Elastic constant C12, volume per atom and density computed for crystals that contain gallium

Calculated values of elastic constant C12, volume per atom and density for 8 crystals that contain gallium follow. Method: PET-OMat-S, program: UPET. Mean atomic mass comes from the formula, not from the calculations.

| crystal | structure | mean atomic mass (u) | C12 (GPa) | volume per atom (Å³) | density (g/cm³) |
|---|---|---|---|---|---|
| Ga6PN5 | P3m1 | 43 | 81.4 | 13.007 | 5.525 |
| YGaN2 | R-3m | 47 | 134.1 | 12.220 | 6.340 |
| Al2Ga3In3P8 | P3m1 | 53 | 45.6 | 22.900 | 3.877 |
| Ga4SbN3 | P6_3mc | 55 | 87.7 | 15.560 | 5.905 |
| GaCoCu2 | P4mm | 64 | 154.4 | 12.092 | 8.780 |
| YGa2 | P6/mmm | 76 | 46.8 | 21.136 | 5.980 |
| Sc2GaBi3 | P-6m2 | 131 | 49.2 | 28.911 | 7.530 |
| GaRe3 | I4/mmm | 157 | 243.9 | 14.943 | 17.457 |

Where the elastic constant C12 is higher, the density is usually higher too. The trend breaks for Ga6PN5 and YGa2. Although the elastic constant C12 of Ga6PN5 is higher, at 81.4 GPa against 46.8 GPa, its density of 5.525 g/cm³ is lower than the 5.980 g/cm³ of YGa2. Another case is Ga4SbN3 against Sc2GaBi3. The elastic constant C12 is 87.7 GPa for Ga4SbN3 and 49.2 GPa for Sc2GaBi3, so Ga4SbN3 has the higher elastic constant C12. Its density, however, is lower, at 5.905 g/cm³ compared with 7.530 g/cm³ for Sc2GaBi3. The elastic constant C12 ranges from 45.6 GPa for Al2Ga3In3P8 to 243.9 GPa for GaRe3.